# The band gaps of crystals of space group P2_1/c that contain oxygen

Using PBEsol in FLEUR, the band gaps were calculated for 9 crystals of space group P2_1/c that contain oxygen, and these values make up the table below. The mean atomic mass in the table is not a result of the calculations, since it follows directly from the chemical formula.

```
crystal    mean atomic mass (u)  band gap (eV)
LiSb3O8                      42            1.2
TiGeO4                       31            1.5
ZrTiO4                       34            2.2
TiO2                         27            2.2
ZrSnO4                       46            2.9
CaLa2TiO6                    46            3.3
ZrO2                         41            3.6
ZrHfO4                       56            3.7
HfO2                         70            4.0
```

At 4.0 eV, the band gap of HfO2 is the largest in the table, whereas LiSb3O8 has the smallest band gap, with 1.2 eV. There is a tendency in the table for a larger band gap to go together with a higher mean atomic mass, even if not every crystal fits it. An example that breaks the trend is TiO2, whose band gap of 2.2 eV is larger than the 1.2 eV of LiSb3O8, but whose mean atomic mass of 27 u is lower than the 42 u of LiSb3O8. Likewise, when ZrO2 is compared with ZrSnO4, the band gap is larger for ZrO2 (3.6 eV rather than 2.9 eV), and yet its mean atomic mass is lower (41 u rather than 46 u). When only one element is changed down a group, as in TiO2 2.2 eV, ZrO2 3.6 eV, HfO2 4.0 eV, the band gap goes up at every step.